**Mean nearest-neighbour distance and density in crystals that contain cobalt**

The following table contains calculated mean nearest-neighbour distance and density for 15 crystals that contain cobalt. The calculations used PBE as implemented in VASP.

```
crystal              mean nearest-neighbour distance (Å)  density (g/cm³)
Co3Ag3Sn2 (Pmm2)                                    2.66              9.3
Fe2CoNiPt3Rh (Pmm2)                                 2.62             14.1
Al2CoMo (P4/mmm)                                    2.53              6.4
TiAl4Co (R-3m)                                      2.52              3.5
Fe2Co3Ni3 (Pmmm)                                    2.49              8.7
Fe3Co2Rh (Pmma)                                     2.49              8.8
Hf2CoPt2Si4 (Imm2)                                  2.45              9.9
Ga4Co (Im-3m)                                       2.41              6.5
Co2Pt2SiGe3 (Pm)                                    2.40             10.6
Lu2Co3Si5 (Ibam)                                    2.38              7.7
Co2Ge (P6_3/mmc)                                    2.37              9.1
CaFeCoP2 (I-4m2)                                    2.37              5.0
MnCo2WP2 (Pmn2_1)                                   2.29              9.8
MnZnGaCoN (Pmmm)                                    2.10              7.2
NaLiCo2O4 (C2/m)                                    2.00              4.9
```

The mean nearest-neighbour distance is largest for Co3Ag3Sn2, at 2.66 Å, and smallest for NaLiCo2O4, at 2.00 Å. The values show no systematic dependence of the density on the mean nearest-neighbour distance.